### Calculated density of states near the Fermi level and maximum atomic spin moment of point defects in crystals that contain iron

The following table contains calculated density of states near the Fermi level and maximum atomic spin moment for 14 point defects in crystals that contain iron. The calculations were done with PBE in Quantum ESPRESSO. Before these calculations, I relaxed all structures with PBEsol.

| crystal | crystal structure | defect | DOS within 0.4 eV of the Fermi level (states/eV per atom) | max. spin moment of an atom (μB) |
|---|---|---|---|---|
| Fe2CoNiB4 | Pm | 25% Ga | 0.5 | 0.01 |
| LiFeP | P4/nmm | 25% Cr | 0.7 | 0.57 |
| VFe2Sn | Heusler | 25% Sb | 1.1 | 0.79 |
| InFe3C | Pm-3m | 25% Al | 0.9 | 1.19 |
| AlFe2B2 | Cmmm | 25% C | 0.5 | 1.27 |
| CaTaFe4 | F-43m | Hf-doped, cell of 24 atoms | 0.8 | 1.81 |
| Fe2AsCl | – | 25% Te, sheet | 0.6 | 2.29 |
| Fe3Co | R-3m | 20% Ni | 0.8 | 2.51 |
| AlFe3 | Fm-3m | 25% Sn | 0.9 | 2.51 |
| Fe3Ni2 | P4/mmm | 16.7% Co | 0.9 | 2.58 |
| FeNi | P4/mmm | 25% Pt, +0.75% biaxial strain in the (001) plane | 0.7 | 2.70 |
| AlFeCo2 | P4/mmm | 25% Mo | 0.6 | 2.76 |
| Fe5Co4Pt | P4/mmm | 25% Ni | 1.2 | 2.82 |
| MnFeNi5Pt | P4/mmm | 20% Li | 0.7 | 3.30 |

In this table I see no clear relation between the maximum atomic spin moment and the density of states near the Fermi level. MnFeNi5Pt with 20% Li has the largest maximum atomic spin moment in the table, at 3.30 μB, while the smallest maximum atomic spin moment, 0.01 μB, belongs to Fe2CoNiB4 with 25% Ga.